## The mean nearest-neighbour distance, minimum direct gap, minimum optical phonon frequency and density of crystals of three elements from calculations

The table lists the mean nearest-neighbour distance, minimum direct gap, minimum optical phonon frequency and density of 8 crystals of three elements. We calculate all values with MS2 in GPAW.

```
crystal                    mean nearest-neighbour distance (Å)  minimum direct gap (eV)  min. optical phonon at Γ (cm⁻¹)  density (g/cm³)
CsLi3S2 (P-3m1)                                           2.50                    3.300                            −65.0            1.845
LiGaC (P6_3/mmc)                                          2.22                    1.681                           −118.4            3.927
Ga2CS (R3m)                                               2.09                    1.397                             99.2            4.650
TlPbI3 (cubic perovskite)                                 3.38                    1.222                            −40.0            5.425
AlInAs2 (P-4m2)                                           2.51                    1.187                             73.2            4.777
InAlSb2 (P-4m2)                                           2.71                    1.053                             51.6            5.063
ZrNiSn (half-Heusler)                                     2.63                    0.965                            201.5            7.950
LiAgS (half-Heusler)                                      2.59                    0.712                            147.2            4.579
```

Crystals with a larger minimum direct gap tend to have a lower minimum optical phonon frequency. Ga2CS does not follow this trend. Its minimum direct gap is larger than that of InAlSb2 (1.397 eV against 1.053 eV), but its minimum optical phonon frequency is higher (99.2 cm⁻¹ against 51.6 cm⁻¹). ZrNiSn has the highest minimum optical phonon frequency in the table (201.5 cm⁻¹), and LiGaC has the lowest minimum optical phonon frequency (−118.4 cm⁻¹).

A minus sign in front of a phonon frequency in this table marks an imaginary frequency, and this means the structure is not stable in this form.